Calculated effective electron mass and minimum direct gap of crystals that contain tin

Here the effective electron mass and minimum direct gap of 13 crystals that contain tin are shown. Each value was calculated in VASP, with PBEsol as the method.

```
crystal,electron mass (mₑ),minimum direct gap (eV)
BaGe3SnO9 (P-6c2),0.375,3.039
Sr3ZrSn2O9 (Cmmm),0.312,2.967
K2SnCl6 (P2_1/c),0.743,2.866
Si3Ge2SnN8 (Cc),0.356,2.783
Ba3Ti2SnO9 (Cmm2),1.059,2.473
NaSn2BiO6 (Cmm2),0.336,2.140
CaSn3Pb2O9 (P4mm),0.252,2.056
TiGe2SnO6 (P4/mmm),0.276,1.910
Zn3SnO4 (Imm2),0.487,1.887
SnO2 (P6_3/mmc),0.244,1.583
Zn2SnO4 (Pbam),0.170,1.290
GeSn3O8 (I-42m),0.143,1.025
SnO2 (P2_1/c),0.206,0.551
```

For Ba3Ti2SnO9, the effective electron mass is largest in the table, at 1.059 mₑ. For GeSn3O8, it is smallest, at 0.143 mₑ. In general, the minimum direct gap tends to be larger where the effective electron mass is larger. This is a tendency, not a strict rule. An exception to this tendency is formed by Zn3SnO4 and Sr3ZrSn2O9. The effective electron mass of Zn3SnO4 is larger (0.487 mₑ against 0.312 mₑ), yet its minimum direct gap (1.887 eV) is smaller than that of Sr3ZrSn2O9 (2.967 eV).